Effective hole mass and effective electron mass in crystals of space group I4mm that contain oxygen

Calculated with PBE in VASP: effective hole mass and effective electron mass of 6 crystals of space group I4mm that contain oxygen. Structures come from an earlier relaxation with PBEsol. Unlike the other columns, the mean atomic mass needs no calculation. The formula fixes it.

| crystal | hole mass (mₑ) | electron mass (mₑ) | mean atomic mass (u) |
|---|---|---|---|
| Ca4SbPO | 0.339 | 0.25 | 47.0 |
| ZrSnPb2O6 | 0.672 | 0.33 | 72.0 |
| Ca4BiSbO | 0.222 | 0.21 | 72.4 |
| HfSnPb2O6 | 0.690 | 0.33 | 80.8 |
| Ca4SbAsO | 0.301 | 0.24 | 53.3 |
| TiSnPb2O6 | 0.634 | 0.33 | 67.7 |

The table shows a tendency: a larger effective electron mass goes mostly with a larger effective hole mass. Averaged over the 3 crystals that contain lead, the effective hole mass comes to 0.665 mₑ. Over the others it comes to 0.287 mₑ.

Down the group the effective hole mass climbs without a break: TiSnPb2O6 0.634 mₑ, ZrSnPb2O6 0.672 mₑ, HfSnPb2O6 0.690 mₑ. The effective hole mass ranges from 0.222 mₑ for Ca4BiSbO to 0.690 mₑ for HfSnPb2O6.